We calculate the volumes per atom of 10 crystals of space group Pmn2_1 that contain silicon with PET-OMAD-S in UPET 0.3.1, and the table below gives the results. Unlike the other columns, the mean atomic mass follows directly from the formula.

```
crystal     volume per atom (Å³)  mean atomic mass (u)
NiPdSiGe                    13.9                    66
PtIrSiGe                    15.1                   122
NiIrSi2                     13.1                    77
AgIrSi2                     15.1                    89
Lu2Ru2SiGe                  17.1                   109
NiPtSi2                     13.4                    77
ScVSi2                      15.0                    38
SiGe7                       22.3                    67
Si3Sn                       23.1                    51
ZrHfSi2                     17.0                    81
```

For these crystals, the mean atomic mass tells us little about the volume per atom: the two show no clear relation. For the remaining crystals the mean volume per atom is 17.8 Å³, while for the 3 that contain nickel it is 13.5 Å³.